### Calculated Poisson's ratio and formation energy of crystals of space group Cm

Listed below are the Poisson's ratio and formation energy of 13 crystals of space group Cm, as obtained from calculations at the PBEsol level with the unnamed code.

\begin{tabular}{lrr}
\hline
crystal & Poisson's ratio & formation energy (eV/atom) \\
\hline
B3SbAsP & 0.158 & 0.016 \\
WMoSiGe3 & 0.179 & -0.217 \\
Zr4SiGe7 & 0.222 & -0.704 \\
AlGa5As2P4 & 0.248 & -0.394 \\
Zn3Ga3Sb2AsS3 & 0.271 & -0.413 \\
Ga2In2Sb3As & 0.278 & -0.117 \\
ZnSnTe2 & 0.305 & -0.223 \\
TaAg2Pt2 & 0.328 & -0.267 \\
MgZn3Se4 & 0.328 & -0.790 \\
Cu2HgSiSeS3 & 0.340 & -0.403 \\
Ba2CuAgO3 & 0.341 & -1.612 \\
ZnHg3Te2SeS & 0.353 & -0.235 \\
CuAg2Se2C3SN3 & 0.384 & 0.320 \\
\hline
\end{tabular}

Taken across the table, Poisson's ratio and formation energy vary without any evident pattern between them.